# Density of states near the Fermi level and work function for a set of films with (010) faces that contain tin

Below are 12 films with (010) faces that contain tin with their density of states near the Fermi level and work function. The values come from PBE calculations run in GPAW 26.7.0. The crystal structures were relaxed beforehand with PBEsol.

| crystal | crystal structure | film | DOS within 0.2 eV of the Fermi level (states/eV per atom) | work function (eV) |
|---|---|---|---|---|
| InSn(010) | C2/m | 11.5 Å | 0.41 | 3.8 |
| Hf2SiSn(010) | P2_1/m | 7.8 Å | 0.53 | 3.8 |
| Ni2CuSn(010) | Ama2 | 9.2 Å | 0.72 | 4.5 |
| Si2GeSnC2(010) | Cm | 5.2 Å | 0.39 | 4.8 |
| CuPtSn2(010) | Pnnm | 14.1 Å | 0.50 | 4.3 |
| In3Sn(010) | Cm | 8.3 Å | 0.27 | 4.1 |
| Na6ZnSn2(010) | C2/m | 8.1 Å | 0.38 | 3.2 |
| Y2AlSi2Sn(010) | C2/m | 8.3 Å | 0.44 | 3.6 |
| Si4Ge3SnC2(010) | Cm | 5.5 Å | 0.37 | 4.8 |
| VGeSn(010) | Fdd2 | 11.2 Å | 0.89 | 4.2 |
| AuPdSn8(010) | – | 12 Å, Sn at the surface | 0.45 | 4.0 |
| CuAg2Sn(010) | P2_1/m | 9.1 Å | 0.27 | 4.5 |

The density of states near the Fermi level does not follow the work function in any consistent way here. The mean work function is 4.6 eV for the 3 crystals that contain germanium and 4.0 eV for all others.